### Mean nearest-neighbour distance, density of states near the Fermi level, surface energy and work function for a set of films with (10-10) faces

Below are the mean nearest-neighbour distance, density of states near the Fermi level, surface energy and work function of 15 films with (10-10) faces. They come from r2SCAN calculations in the unnamed plane-wave code.

| crystal | crystal structure | film | mean nearest-neighbour distance (Å) | DOS within 0.2 eV of the Fermi level (states/eV per atom) | surface energy (J/m²) | work function (eV) |
|---|---|---|---|---|---|---|
| LiC6(10-10) | P6/mmm | 14.9 Å | 1.5206 | 0.2 | 4.01 | 5.6 |
| WB3(10-10) | R-3m | 7.5 Å | 1.8163 | 0.3 | 3.71 | 5.5 |
| Ta2NbO6(10-10) | P-3m1 | 9.4 Å | 1.9845 | 0.3 | 0.69 | 4.2 |
| ZrTa2N3(10-10) | P-62m | 4.6 Å | 1.9905 | 0.3 | 3.20 | 4.8 |
| Ta2NbC3(10-10) | P-3m1 | 5.5 Å | 2.0360 | 0.3 | 3.38 | 4.3 |
| Mo2C(10-10) | P-31m | 13.5 Å | 2.0756 | 0.7 | 3.15 | 4.4 |
| ZrN(10-10) | NiAs type | 8.3 Å | 2.2392 | 0.4 | 2.19 | 3.6 |
| Pt2Si(10-10) | P-62m | 22.5 Å | 2.4009 | 0.2 | 1.53 | 5.1 |
| Zr2AlC(10-10) | P6_3/mmc | 11.4 Å | 2.4065 | 0.6 | 2.29 | 3.7 |
| HfCr2(10-10) | P6_3/mmc | 13.0 Å | 2.5325 | 0.9 | 2.84 | 3.7 |
| PtRh(10-10) | R-3m | 4.7 Å | 2.5779 | 1.7 | 2.14 | 5.3 |
| Zn5Au(10-10) | P-62m | 12.4 Å | 2.6160 | 0.2 | 1.00 | 3.9 |
| Ti3In3Ir2(10-10) | P-62m | 12.6 Å | 2.6661 | 0.5 | 1.86 | 4.2 |
| BaCu(10-10) | P6_3/mmc | 11.6 Å | 2.8301 | 0.7 | 0.62 | 2.6 |
| Ti3Sn(10-10) | P6_3/mmc | 15.2 Å | 2.8677 | 1.2 | 1.66 | 4.3 |

The highest surface energy in the table belongs to LiC6(10-10) (4.01 J/m²). The lowest surface energy belongs to BaCu(10-10) (0.62 J/m²). Crystals with a larger mean nearest-neighbour distance tend to have a lower surface energy. An exception is HfCr2(10-10). Its mean nearest-neighbour distance of 2.5325 Å is larger than the 1.9845 Å of Ta2NbO6(10-10). Its surface energy of 2.84 J/m² is higher than the 0.69 J/m² of Ta2NbO6(10-10). Ta2NbO6(10-10) and ZrTa2N3(10-10) nearly match in mean nearest-neighbour distance: 1.9845 Å against 1.9905 Å. In surface energy they do not: 0.69 J/m² against 3.20 J/m².